# Calculated formation energy, volume per atom and density of crystals of space group P-6m2

For 16 crystals of space group P-6m2, the table gives the formation energy, volume per atom and density as calculated with PBEsol. The calculations were run in GPAW. The mean atomic mass is taken from the formula of each crystal and does not come from the calculations.

| crystal | mean atomic mass (u) | formation energy (eV/atom) | volume per atom (Å³) | density (g/cm³) |
|---|---|---|---|---|
| Mn3Fe3Sn2 | 71.22 | 0.06 | 13.231 | 8.9 |
| Cr6AlSiC4 | 34.59 | −0.12 | 9.898 | 5.8 |
| LaNi4Cu | 72.87 | −0.26 | 13.961 | 8.7 |
| Zr2HfNbN4 | 63.73 | −1.74 | 11.286 | 9.4 |
| Pt4GeSn | 161.94 | −0.28 | 16.032 | 16.8 |
| Sc2AgGeN4 | 40.80 | −0.61 | 12.730 | 5.3 |
| Zr2Ta2VN5 | 66.53 | −1.35 | 10.730 | 10.3 |
| Fe2GeSn | 75.76 | −0.09 | 15.641 | 8.0 |
| V2W3N5 | 72.34 | −0.77 | 9.461 | 12.7 |
| NbRu6Mo | 99.41 | −0.08 | 13.998 | 11.8 |
| NiPd2PtGe2 | 101.98 | −0.38 | 14.136 | 12.0 |
| Zr5HfN6 | 59.89 | −1.91 | 11.678 | 8.5 |
| Al2Co3Ru3 | 66.75 | −0.06 | 12.392 | 8.9 |
| Ba2Hf2P3F3 | 78.16 | −1.93 | 21.925 | 5.9 |
| BaAlPt | 119.80 | −0.66 | 26.627 | 7.5 |
| Y2BiP3 | 79.95 | −0.87 | 23.440 | 5.7 |

As a general tendency, the mean atomic mass and the volume per atom rise together: crystals whose mean atomic mass is higher usually have a larger volume per atom. This does not hold for V2W3N5 and Sc2AgGeN4. Although V2W3N5 has the higher mean atomic mass of the two (72.34 u against 40.80 u), its volume per atom is smaller, at 9.461 Å³ against 12.730 Å³. The largest volume per atom in the table belongs to BaAlPt (26.627 Å³), and the smallest to V2W3N5 (9.461 Å³). The 5 crystals that contain nitrogen have a mean volume per atom of 11.177 Å³, against 16.480 Å³ for the rest.